Densities of states near the Fermi level results for crystals that contain vanadium

For 12 crystals that contain vanadium, the densities of states near the Fermi level were calculated at the WC level in SIESTA 5.4.2. The results are tabulated below. The geometries used were taken from prior relaxations with PBEsol. No calculation was needed for the mean atomic mass, which followed from the formula.

```
crystal   structure  DOS within 0.2 eV of the Fermi level (states/eV per atom)  mean atomic mass (u)
V2WCN2         Amm2                                                      0.145                  54.3
VMnSbAs        P3m1                                                      0.696                  75.6
ZrTiVN3        P3m1                                                      0.491                  38.7
VSi2         P6_222                                                      0.579                  35.7
HfVO4          R-3m                                                      0.482                  48.9
V2PC       P6_3/mmc                                                      0.432                  36.2
TiV2WSi4       Pmm2                                                      0.483                  55.7
VPb2         P6_222                                                      0.821                 155.1
Sr2ScVO6     P4/mmm                                                      0.113                  36.7
TiVSi4         F222                                                      0.327                  35.2
V2GeSn         Pmmm                                                      0.830                  73.3
TaVH             Cm                                                      0.608                  77.6
```

The density of states near the Fermi level ranged from 0.113 states/eV per atom for Sr2ScVO6 to 0.830 states/eV per atom for V2GeSn. Crystals with a higher mean atomic mass generally had a higher density of states near the Fermi level as well. V2WCN2 and VSi2 went against this trend. V2WCN2 had the higher mean atomic mass of the two (54.3 u against 35.7 u), yet its density of states near the Fermi level was lower: 0.145 states/eV per atom against 0.579 states/eV per atom. A pair with almost equal mean atomic mass but distinct density of states near the Fermi level was V2PC and Sr2ScVO6: 36.2 u and 36.7 u, against 0.432 states/eV per atom and 0.113 states/eV per atom.